**Computed density of states near the Fermi level and change in volume per atom for point defects in crystals that contain oxygen**

Below are 16 point defects in crystals that contain oxygen with their density of states near the Fermi level and change in volume per atom. We computed them with r2SCAN+rVV10, using the unnamed plane-wave code.

| crystal | crystal structure | defect | DOS within 0.4 eV of the Fermi level (states/eV per atom) | change in volume (%) |
|---|---|---|---|---|
| TaWO4 | Cmmm | 6.25% Br | 0.418 | 5.55 |
| NaTiO2 | R3m | Zr-doped, cell of 28 atoms | 0.379 | 3.07 |
| BaRuO3 | P6_3/mmc | Sb-doped, cell of 30 atoms | 0.587 | 2.31 |
| Ga2CO | R3m | F-doped, cell of 28 atoms | 0.074 | 2.22 |
| Sr2RuO4 | I4/mmm | Sb-doped, cell of 35 atoms | 0.356 | 1.71 |
| CoPtO2 | R-3m | 25% Ag | 0.186 | 1.64 |
| VO2 | Pnma | Fe-doped, cell of 24 atoms | 0.450 | 1.28 |
| La5Sn3O | I4/mcm | Cl-doped, cell of 36 atoms | 0.819 | 0.95 |
| SrCuO2 | P4/mmm | N-doped, cell of 32 atoms | 0.300 | 0.46 |
| SrCu2O3 | Cmmm | N-doped, cell of 36 atoms | 0.323 | 0.17 |
| CoPdO2 | R-3m | Al-doped, cell of 28 atoms | 0.163 | 0.15 |
| RuO2 | Pa-3 | N-doped, cell of 48 atoms | 0.529 | 0.11 |
| Ti2O | CdI2 type | Mo-doped, cell of 27 atoms | 0.411 | 0.04 |
| SnO | P4/nmm | 5% Tl | 0.071 | -0.05 |
| MgCu2O3 | Pmmn | N-doped, cell of 48 atoms | 0.323 | -0.15 |
| IrO2 | P4_2/mnm | V-doped, cell of 24 atoms | 0.425 | -0.79 |

The density of states near the Fermi level is highest for Cl-doped La5Sn3O, with 0.819 states/eV per atom, and lowest for SnO with 5% Tl, with 0.071 states/eV per atom. We see no clear link between the change in volume per atom and the density of states near the Fermi level here.